### Crystals of space group R-3m: calculated volume per atom and density

In the table that follows, each of 17 crystals of space group R-3m is listed with its volume per atom and density, as calculated in UPET 0.3.1 with PET-OMat-S.

```
crystal     volume per atom (Å³)  density (g/cm³)
Hf2Ta3C5                  11.702            13.62
ThCo3                     14.781            11.48
Cu6Pt                     12.568            10.88
Mn2GaAg4Pb                18.358             9.25
Ti2Fe4PbC                 12.970             8.62
AlCu4                     12.517             7.46
LiFe6Ge4                  12.930             7.38
Mn2TeSe                   21.626             6.07
Ag2BrCl                   23.432             5.87
YTlS2                     26.491             5.60
Zn2SeS                    18.000             5.58
Ge2Sn3                    31.719             5.25
Al4Pb                     20.687             5.06
Ba2NCl                    28.681             4.69
YSF                       19.834             3.91
TiSn3S8                   23.411             3.90
CaZnI2F2                  35.059             3.14
```

The density ranges from 3.14 g/cm³ for CaZnI2F2 up to 13.62 g/cm³ for Hf2Ta3C5. There is a general tendency for the density to be lower in crystals whose volume per atom is larger, even if not every pair follows it. YTlS2 and YSF go against this tendency. YTlS2 has the larger volume per atom (26.491 Å³ against 19.834 Å³), yet its density is higher: 5.60 g/cm³ against 3.91 g/cm³. Comparing mean atomic masses settles the question. For YTlS2 it is 89.35 u, for YSF it is 46.65 u. Density is this mass divided by the volume per atom, so although YTlS2 has the larger volume per atom, its heavier atoms make it the denser of the two. The same kind of reversal occurs for ThCo3 relative to AlCu4. Here ThCo3 is the crystal with the larger volume per atom, 14.781 Å³ as opposed to 12.517 Å³, while its density turns out to be higher than that of AlCu4 (11.48 g/cm³ against 7.46 g/cm³). Averaging the density over the 4 crystals that contain sulfur gives 4.75 g/cm³, compared with 7.60 g/cm³ for the rest.